### Calculated maximum atomic spin moment and degree of spin polarisation near the Fermi level of crystals of two elements

The maximum atomic spin moment and degree of spin polarisation near the Fermi level in this table were calculated for 7 crystals of two elements with r2SCAN. The calculations were run in VASP. All structures used here had first been relaxed with LDA. The mean atomic mass is included for comparison. It follows from the formula and was not calculated.

| crystal | structure | max. spin moment of an atom (μB) | mean atomic mass (u) | degree of spin polarisation (%) |
|---|---|---|---|---|
| SmTe | NiAs type | 5.5 | 139.0 | 98 |
| FeO | rock salt | 3.7 | 35.9 | 100 |
| CoAg | WC type | 1.9 | 83.4 | 49 |
| Cr3Te | Fm-3m | 1.1 | 70.9 | 18 |
| Ce3Sn | Cu3Au type | 0.9 | 134.8 | 27 |
| CoO | rock salt | 2.7 | 37.5 | 92 |
| SmTe | rock salt | 5.5 | 139.0 | 84 |

Among these crystals, FeO has the highest degree of spin polarisation near the Fermi level, at 100 %, and Cr3Te the lowest, at 18 %. In general, the degree of spin polarisation near the Fermi level tends to be higher where the maximum atomic spin moment is larger, though not in every case. Not every pair follows the pattern. For SmTe (rock salt) and FeO, the maximum atomic spin moments are 5.5 μB and 3.7 μB, so SmTe (rock salt) has the larger maximum atomic spin moment, yet the degrees of spin polarisation near the Fermi level are 84 % and 100 %, and the degree of spin polarisation near the Fermi level of SmTe (rock salt) is the lower one.